Shear modulus, minimum optical phonon frequency and Debye temperature for crystals that contain iron

Calculations with MEAM in LAMMPS supplied the shear modulus, minimum optical phonon frequency and Debye temperature shown here for 11 crystals that contain iron.

| crystal | structure | shear modulus (GPa) | min. optical phonon at Γ (cm⁻¹) | elastic Debye temperature (K) |
|---|---|---|---|---|
| MnFeNi6 | Pmm2 | 74.57 | 140.5 | 440 |
| FeCo3 | C2/m | 76.07 | 129.1 | 444 |
| FeCoNi6 | Pmm2 | 84.52 | 148.6 | 464 |
| Mn3Fe9Co4 | Pmmm | 77.06 | 81.4 | 456 |
| FeCo7Ni8 | Fmmm | 93.02 | 137.4 | 486 |
| MnFe4Co3 | Pm | 65.34 | 63.7 | 418 |
| Fe3Co2Ni | P2/m | 65.86 | 65.7 | 419 |
| Fe3CoNi2 | P4/mmm | 66.01 | 85.5 | 418 |
| Fe2Co3Ni3 | Pmmm | 91.38 | 144.1 | 485 |
| MnFe2CoNi8 | Pmm2 | 85.72 | 101.8 | 470 |
| Fe5Ni | C2/m | 69.94 | 99.7 | 434 |

As a rule, though not always, the entries with a higher shear modulus also show a higher Debye temperature. Consider Fe3CoNi2 and Fe3Co2Ni. Although the shear modulus of Fe3CoNi2 is higher (66.01 GPa against 65.86 GPa), its Debye temperature is lower: 418 K against 419 K. FeCo7Ni8 has the highest shear modulus in the table, at 93.02 GPa, and MnFe4Co3 the lowest, at 65.34 GPa.